### The density of states near the Fermi level and work function of sheets that contain niobium

This table brings together 7 sheets that contain niobium and their density of states near the Fermi level and work function. The numbers come from vdW-DF-C09 calculations run in SIESTA. All calculations start from crystal structures relaxed with PBE+D3(BJ).

\begin{tabular}{lrrr}
\hline
crystal & form & DOS within 0.2 eV of the Fermi level (states/eV per atom) & work function (eV) \\
\hline
ScNbSe2S2 & single layer & 0.171 & 5.823 \\
Nb2CS2 & 2 layers & 0.305 & 5.556 \\
NbWMoS6 & single layer & 0.364 & 6.002 \\
NbMoS4 & 3 layers & 0.505 & 6.216 \\
NbWSeS3 & 2 layers & 0.559 & 5.958 \\
NbS2 & 3 layers & 0.859 & 6.188 \\
NbSe2 & 4 layers & 0.921 & 5.764 \\
\hline
\end{tabular}

Knowing the work function of a crystal here tells you little about its density of states near the Fermi level.